**Band gap and surface energy computed for a set of films that contain oxygen**

The band gap and surface energy of 16 films that contain oxygen were computed at the LDA level with SIESTA 5.4.2. The table below collects the results.

```
crystal        crystal structure    film  band gap (eV)  surface energy (J/m²)
WO2(100)                  rutile   7.4 Å          0.000                    2.4
Sr2CrO4(001)              I4/mmm  18.8 Å          0.000                    0.9
TiNbO4(010)                 Cmmm  13.4 Å          0.000                    0.9
SnO2(001)                 rutile   8.0 Å          0.338                    2.3
Ag2O(111)                  Pn-3m   5.4 Å          0.785                    0.8
Cd2SnO4(010)                Pbam   5.0 Å          0.918                    1.3
SnSiO4(010)                 Cmmm  12.9 Å          1.384                    1.5
Bi2SeO2(101)              I4/mmm   7.4 Å          1.551                    0.7
MgO(110)               rock salt  17.9 Å          2.242                    2.7
MgZnO2(010)                   Cm   4.9 Å          2.281                    1.7
LiNbO3(11-20)                R3c  10.1 Å          3.024                    1.5
TiO2(100)                   Pbcn   4.6 Å          3.081                    1.6
HfO2(100)               P4_2/nmc   7.0 Å          3.638                    1.5
SiO2(001)               P4_12_12   6.9 Å          3.652                    2.4
HfTiO4(100)                I-4m2   3.9 Å          3.711                    1.0
CaSO4(001)                  Cmcm  14.0 Å          5.826                    0.6
```

Comparing band gap with surface energy for these crystals gave no clear tendency in either direction. HfO2(100) and SiO2(001) had nearly the same band gap (3.638 eV and 3.652 eV), but their surface energy differed clearly (1.5 J/m² against 2.4 J/m²).